Computed ionisation energy, band gap and electron affinity of films with (100) faces that contain oxygen

Listed here are 13 films with (100) faces that contain oxygen with their ionisation energy, band gap and electron affinity. These are calculated values, obtained with PBEsol in VASP, not measurements.

| crystal | crystal structure | film | ionisation energy (eV) | band gap (eV) | electron affinity (eV) |
|---|---|---|---|---|---|
| Zn3CdO4(100) | – | 11 Å, Cd at the surface | 5.6 | 0.65 | 4.935 |
| YCrO3(100) | Pnma | 11.0 Å | 3.9 | 0.42 | 3.513 |
| Zr3S2O4(100) | – | 8 Å, S at the surface | 6.6 | 1.33 | 5.234 |
| ScGaO3(100) | C2/m | 6.3 Å | 6.7 | 3.65 | 3.007 |
| SiGeN2O(100) | – | 10 Å, N at the surface | 6.8 | 2.87 | 3.922 |
| Mg3ZnCd2O6(100) | – | 13 Å, Cd at the surface | 4.8 | 0.47 | 4.311 |
| TiSiO4(100) | Pmn2_1 | 8.4 Å | 6.2 | 2.22 | 4.015 |
| SnO2(100) | – | 12 Å, O at the surface | 8.1 | 1.47 | 6.600 |
| LaCuSO(100) | P4/nmm | 3.9 Å | 4.3 | 1.30 | 2.971 |
| TiO2(100) | – | 12 Å, O at the surface | 6.1 | 1.70 | 4.384 |
| La2AlGaO6(100) | I4/m | 8.1 Å | 6.2 | 3.20 | 2.967 |
| La3Ga3S2O7(100) | – | 8 Å, S at the surface | 6.5 | 1.75 | 4.738 |
| RbTlO(100) | P4/nmm | 5.1 Å | 3.7 | 1.33 | 2.357 |

As a rule, crystals with a larger band gap also have a higher ionisation energy, though the tendency is not strict. La2AlGaO6(100) and SnO2(100) show an exception. The band gap is larger for La2AlGaO6(100) (3.20 eV, against 1.47 eV for SnO2(100)), yet the ionisation energy of La2AlGaO6(100) is lower: 6.2 eV against 8.1 eV. Comparing RbTlO(100) with Mg3ZnCd2O6(100) gives one more exception: RbTlO(100) has a larger band gap, 1.33 eV against 0.47 eV, yet a lower ionisation energy, 3.7 eV against 4.8 eV.